# Crystals of two elements: volume per atom and density

Using PBE in VASP, we calculated the volume per atom and density of 10 crystals of two elements, and the results are listed below. For mean atomic mass, the formula is all that is needed, so this column is not a calculated property.

| crystal | mean atomic mass (u) | volume per atom (Å³) | density (g/cm³) |
|---|---|---|---|
| SiSe2 (fluorite) | 62.01 | 21.53 | 4.8 |
| Y3Ir (Cu3Au type) | 114.73 | 24.26 | 7.9 |
| Dy3O2 (P4/mmm) | 103.90 | 22.25 | 7.8 |
| ZnS2 (I4/mmm) | 43.17 | 18.29 | 3.9 |
| Mo2H3 (P-3m1) | 38.98 | 7.81 | 8.3 |
| AuIr (NiAs type) | 194.59 | 16.29 | 19.8 |
| Ge3Cl (P6_3/mmc) | 63.33 | 24.53 | 4.3 |
| BeH2 (Cmme) | 3.68 | 10.51 | 0.6 |
| ScAl4 (C2/m) | 30.58 | 17.76 | 2.9 |
| TaH4 (P4_2/nmc) | 37.00 | 9.04 | 6.8 |

- At the top end of the density range sits AuIr with 19.8 g/cm³, and at the bottom end sits BeH2 with 0.6 g/cm³.
- On the whole, density and mean atomic mass go together here: where the density is higher, the mean atomic mass is usually higher too.
- Counterexample: Mo2H3, density 8.3 g/cm³, mean atomic mass 38.98 u, against Ge3Cl, density 4.3 g/cm³, mean atomic mass 63.33 u. The density is higher for Mo2H3, the mean atomic mass lower.
- Why is Ge3Cl less dense than Mo2H3 when its atoms are heavier? Its volume per atom is 24.53 Å³, while that of Mo2H3 is 7.81 Å³. With density equal to mean atomic mass over volume per atom, the larger volume outweighs the extra mass.